# Crystals of space group Pmmm and their calculated formation energy and mean nearest-neighbour distance

The formation energy and mean nearest-neighbour distance of the 13 crystals of space group Pmmm in the following table are calculated values, obtained with MACE-MPA-0 as implemented in MACE. The column of mean atomic masses is taken from the formulas and does not come from the calculations.

| crystal | formation energy (eV/atom) | mean atomic mass (u) | mean nearest-neighbour distance (Å) |
|---|---|---|---|
| MgZn3Cd2O6 | -1.49 | 45.10 | 2.20 |
| SiSn3O8 | -1.92 | 42.68 | 1.97 |
| Au3Pd3Ir4 | 0.30 | 167.91 | 2.71 |
| ZrTi3N4 | -1.72 | 36.36 | 2.13 |
| Ti3VSi2Ge2 | -0.39 | 49.50 | 2.58 |
| Hf4Ti2SiGeO16 | -3.14 | 48.60 | 1.93 |
| Fe2CoNi | 0.00 | 57.33 | 2.52 |
| CoAgW2 | 0.47 | 133.62 | 2.61 |
| LiTa2Au | 0.18 | 141.45 | 2.68 |
| Al6Cu5Ag | -0.13 | 48.96 | 2.62 |
| CoNiCu2 | 0.12 | 61.18 | 2.49 |
| NbCoCuAg | 0.25 | 80.81 | 2.59 |
| AlCo2Rh | -0.22 | 61.94 | 2.52 |

At one end of the range stands CoAgW2, whose formation energy of 0.47 eV/atom is the highest in the table, and at the other end Hf4Ti2SiGeO16, with -3.14 eV/atom. In general, a higher mean atomic mass goes along with a higher formation energy in this set.

Hf4Ti2SiGeO16 and ZrTi3N4 go against this: Hf4Ti2SiGeO16 has the higher mean atomic mass of the two (48.60 u against 36.36 u), yet its formation energy is lower (-3.14 eV/atom against -1.72 eV/atom). Ti3VSi2Ge2 and Hf4Ti2SiGeO16 have nearly the same mean atomic mass, 49.50 u and 48.60 u, but clearly different values of the formation energy, -0.39 eV/atom and -3.14 eV/atom. Some of the crystals considered here exist only on paper, and calculations of this kind cannot tell whether all of them can be made.